For 6 crystals that contain sulfur, maximum zone-centre phonon frequency without LO shift, band gap and formation energy were computed using PBE+D3(BJ) in VASP, and the results are collected below.

| crystal | max. phonon at Γ, no LO shift (cm⁻¹) | band gap (eV) | formation energy (eV/atom) |
|---|---|---|---|
| WMoTe2S2 (Cm) | 403 | 0.449 | −0.5222 |
| TaS2 (P6_3/mmc) | 398 | 0.000 | −1.1643 |
| Nb2SnS6 (P-3m1) | 386 | 0.000 | −0.8894 |
| HfSiS (P4/nmm) | 379 | 0.000 | −1.3164 |
| Pt2SnS6 (P-3m1) | 353 | 0.296 | −0.4759 |
| SnSeS (I2_12_12_1) | 324 | 1.292 | −0.3460 |

Broadly, where the formation energy is higher, the band gap is larger too. Not every pair fits. Pt2SnS6 has −0.4759 eV/atom for the formation energy and WMoTe2S2 has −0.5222 eV/atom, but the band gap of Pt2SnS6 (0.296 eV) is smaller than that of WMoTe2S2 (0.449 eV).